For 12 crystals that contain platinum, the Fermi velocity and density of states near the Fermi level given below were calculated with revPBE using FLEUR MaX-R8.1. All structures were taken after a relaxation with PBEsol.

| crystal | mean Fermi velocity (×10⁵ m/s) | DOS within 0.2 eV of the Fermi level (states/eV per atom) |
|---|---|---|
| NiPtRhRu (Pmmm) | 2.8 | 1.729 |
| CuPtIr (P3m1) | 3.4 | 1.289 |
| Cu2PtRh (I-4m2) | 2.0 | 1.208 |
| MnCoPdPt (Pmmm) | 2.8 | 1.092 |
| Fe2NiPt (Pmmm) | 4.3 | 0.598 |
| AgPtW2 (Pmm2) | 4.1 | 0.521 |
| PdPtTe2 (P-3m1) | 5.7 | 0.505 |
| CoPtSi (half-Heusler) | 5.9 | 0.491 |
| PtIrW2 (Pmm2) | 5.5 | 0.473 |
| Cu2AgPt (I-4m2) | 7.9 | 0.341 |
| AlCu2Pt (I-4m2) | 7.9 | 0.329 |
| Pt2Si (I4/mmm) | 10.6 | 0.248 |

The highest density of states near the Fermi level belongs to NiPtRhRu, at 1.729 states/eV per atom. The lowest belongs to Pt2Si, at 0.248 states/eV per atom. Comparing any two crystals, the one with the higher Fermi velocity usually has the lower density of states near the Fermi level. NiPtRhRu and Cu2PtRh go against this tendency: NiPtRhRu has the higher Fermi velocity (2.8 ×10⁵ m/s against 2.0 ×10⁵ m/s), yet its density of states near the Fermi level, 1.729 states/eV per atom, is higher than that of Cu2PtRh, 1.208 states/eV per atom.